## Computed surface energy and work function for a set of films with (11-20) faces

The 6 films with (11-20) faces below are listed with their surface energy and work function, computed by PBE in GPAW.

| crystal | crystal structure | film | surface energy (J/m²) | work function (eV) |
|---|---|---|---|---|
| MnFeSe2(11-20) | P-3m1 | 3.8 Å | 0.2 | 5.146 |
| CaGe2(11-20) | CdI2 type | 10.1 Å | 0.7 | 4.027 |
| AgAu(11-20) | WC type | 8.8 Å | 0.8 | 4.574 |
| NbSiC2(11-20) | P3m1 | 6.4 Å | 1.7 | 3.969 |
| ZrTaCN(11-20) | P3m1 | 4.7 Å | 2.9 | 3.682 |
| HfNbC2(11-20) | R-3m | 8.0 Å | 3.2 | 3.600 |

A higher surface energy mostly goes with a smaller work function in these crystals. A deviation: AgAu(11-20) has surface energy 0.8 J/m² and work function 4.574 eV, while CaGe2(11-20) has surface energy 0.7 J/m² and work function 4.027 eV. Although the surface energy of AgAu(11-20) is higher, its work function is larger.